# Data set on crystals of space group P-3m1: mean nearest-neighbour distance and formation energy

In the table, 9 crystals of space group P-3m1 are listed together with their mean nearest-neighbour distance and formation energy, obtained from PET-MAD-S 1.6 calculations performed in UPET 0.3.1.

| crystal | mean nearest-neighbour distance (Å) | formation energy (eV/atom) |
|---|---|---|
| Al2CuAg | 2.493 | 0.0536 |
| Ti3Be2Ga | 2.557 | −0.2489 |
| Al2PtIr | 2.596 | −1.0011 |
| CaAl2Ge2 | 2.637 | −0.4834 |
| Y2GaInSe6 | 2.765 | −1.0295 |
| SrCd2Sb2 | 2.984 | −0.6536 |
| BaMg2Sb2 | 3.026 | −0.9817 |
| NaLi5 | 3.049 | 0.0274 |
| Lu2ScIn9 | 3.179 | −0.4174 |

The formation energies range from −1.0295 eV/atom for Y2GaInSe6 to 0.0536 eV/atom for Al2CuAg. For the crystals listed here, the formation energy and the mean nearest-neighbour distance appear to be unrelated.